Logged here are 7 films that contain copper with their electron affinity, ionisation energy and minimum direct gap, computed at the r2SCAN level using VASP 6.6.1. These runs used structures relaxed previously with PBEsol.

\begin{tabular}{lrrrrr}
\hline
crystal & crystal structure & film & electron affinity (eV) & ionisation energy (eV) & minimum direct gap (eV) \\
\hline
La2YCu3O6(110) & C2/m & 3.6 Å & 1.99 & 4.125 & 2.24 \\
Ca2CuO3(010) & Immm & 7.6 Å & 3.38 & 4.161 & 0.83 \\
GaCuTe2(110) & I-42d & 8.5 Å & 3.85 & 4.881 & 1.39 \\
Cu2GeTe3(100) & Imm2 & 4.3 Å & 4.10 & 4.668 & 0.57 \\
CuAgS(010) & Cmcm & 13.5 Å & 4.48 & 4.929 & 0.92 \\
Cu2GeSe3(010) & Cc & 17.6 Å & 4.78 & 4.993 & 0.28 \\
AlIn2Cu3O6(100) & – & 14 Å, O at the surface & 5.45 & 5.897 & 0.45 \\
\hline
\end{tabular}

Taken across the table, the crystals with the higher ionisation energy mostly show the larger electron affinity too. GaCuTe2(110) goes against this: its ionisation energy is higher than that of Cu2GeTe3(100) (4.881 eV against 4.668 eV), yet its electron affinity is smaller (3.85 eV against 4.10 eV).

Although the ionisation energy of La2YCu3O6(110) (4.125 eV) is close to that of Ca2CuO3(010) (4.161 eV), the electron affinity is quite different, 1.99 eV for La2YCu3O6(110) and 3.38 eV for Ca2CuO3(010). For ionisation energy, the extremes are AlIn2Cu3O6(100) at 5.897 eV and La2YCu3O6(110) at 4.125 eV, the former being the highest and the latter the lowest in the set.